The table lists the mean nearest-neighbour distance and density of states near the Fermi level of 18 single layers, which we calculate with PBEsol in VASP.

```
crystal	mean nearest-neighbour distance (Å)	DOS within 0.2 eV of the Fermi level (states/eV per atom)
CoICl	2.4951	1.797
FeBrCl	2.4803	0.786
VBrO	2.1301	0.786
Fe2AsI	2.4686	0.705
WSnTe4	2.7668	0.604
NbMoSe3S	2.4775	0.527
PtWSe4	2.5185	0.502
TiTe2	2.7453	0.494
NbCrS4	2.3320	0.455
TiReSe2S2	2.4113	0.342
LaNbSe6	2.6119	0.310
CrCoS2I2	2.3917	0.290
NbFeSe4	2.4231	0.262
Al2Te3	2.7383	0.259
MgCuAsBr	2.4626	0.232
WSnSeS3	2.4527	0.229
Ga2GeSe4	2.5485	0.188
HfTaSn2S8	2.5018	0.140
```

We find no clear connection between the density of states near the Fermi level and the mean nearest-neighbour distance here. For the 3 crystals that contain iodine, the mean density of states near the Fermi level is 0.931 states/eV per atom, compared with 0.408 states/eV per atom for the rest.